Mean nearest-neighbour distance and density of crystals of space group R-3m that contain boron

We look at the mean nearest-neighbour distance and density of 8 crystals of space group R-3m that contain boron. The numbers are calculated, not measured. The method is r2SCAN, and the program is VASP.

| crystal | mean nearest-neighbour distance (Å) | density (g/cm³) |
|---|---|---|
| B6O | 1.577 | 2.620 |
| Ba2ZnB2O6 | 1.702 | 5.524 |
| Sr2HgB2O6 | 1.709 | 5.662 |
| NbV2B6 | 1.939 | 5.750 |
| Ta2VB6 | 1.958 | 10.053 |
| ZrAl2B6 | 1.985 | 4.172 |
| Mo2BC | 2.180 | 8.244 |
| Hf5B4N | 2.366 | 11.736 |

Crystals with a larger mean nearest-neighbour distance mostly have a higher density as well. This is a tendency, not a strict rule. ZrAl2B6 and Sr2HgB2O6 do not fit the tendency. ZrAl2B6 has a larger mean nearest-neighbour distance (1.985 Å, against 1.709 Å for Sr2HgB2O6). Its density is lower all the same (4.172 g/cm³, against 5.662 g/cm³).